The table lists effective electron mass, minimum direct gap and effective hole mass for 12 crystals that contain zirconium, calculated with GLLB-SC in GPAW. Structures were relaxed beforehand with PBE. Mean atomic mass is taken from the formula alone.

| crystal | electron mass (mₑ) | minimum direct gap (eV) | hole mass (mₑ) | mean atomic mass (u) |
|---|---|---|---|---|
| ZrPtGe (half-Heusler) | 0.873 | 2.1 | 0.3 | 120 |
| ZrSi5C6 (P3m1) | 0.453 | 1.6 | 0.4 | 25 |
| ZrSi7C8 (P3m1) | 0.468 | 1.5 | 0.4 | 24 |
| ZrHfS4 (P-4m2) | 0.533 | 2.0 | 0.5 | 66 |
| Mg2ZrTiS6 (R3) | 1.566 | 2.4 | 0.7 | 38 |
| Zr2SnN4 (Imma) | 0.352 | 3.0 | 0.7 | 51 |
| PbZrO3 (Amm2) | 0.406 | 5.1 | 0.7 | 69 |
| Zr3N4 (Fd-3m) | 0.372 | 2.2 | 0.8 | 47 |
| ZrSiC2 (R3m) | 0.591 | 2.1 | 1.0 | 36 |
| Zr2HfGeO8 (Imm2) | 0.703 | 4.6 | 2.4 | 47 |
| ZrO2 (Pbcn) | 1.481 | 7.4 | 2.6 | 41 |
| ZrGe3O8 (C222) | 0.425 | 4.3 | 2.7 | 36 |

The minimum direct gap of ZrO2, 7.4 eV, is the largest in the table. That of ZrSi7C8, 1.5 eV, is the smallest. Effective hole mass tends to be larger where minimum direct gap is larger. Zr2SnN4 and ZrSiC2 go against this: Zr2SnN4 has the larger minimum direct gap (3.0 eV against 2.1 eV) but the smaller effective hole mass (0.7 mₑ against 1.0 mₑ). Crystals that contain oxygen (4 of them) average 5.3 eV in minimum direct gap. The others average 2.1 eV.